**Computed band gap, minimum optical phonon frequency and maximum zone-centre phonon frequency without LO shift of selected crystals that contain germanium**

Listed below are 6 crystals that contain germanium together with their band gap, minimum optical phonon frequency and maximum zone-centre phonon frequency without LO shift. All values were obtained from PBE calculations performed in VASP.

\begin{tabular}{lrrrr}
\hline
crystal & structure & band gap (eV) & min. optical phonon at Γ (cm⁻¹) & max. phonon at Γ, no LO shift (cm⁻¹) \\
\hline
SiGe & Ama2 & 0.4 & 68 & 457 \\
SiGe & Amm2 & 0.3 & 76 & 454 \\
SiGe3 & P-6m2 & 0.2 & 50 & 441 \\
TiPtSiGe & Pmc2\_1 & 0.0 & 81 & 373 \\
Ta3SiGe4 & P-43m & 0.0 & -32 & 289 \\
Ru2SiGe & P4/mmm & 0.0 & 127 & 268 \\
\hline
\end{tabular}

As a tendency, the band gap is larger for crystals whose maximum zone-centre phonon frequency without LO shift is higher. The table reports imaginary phonon frequencies as negative values. A structure with one or more of these is not stable in the form listed.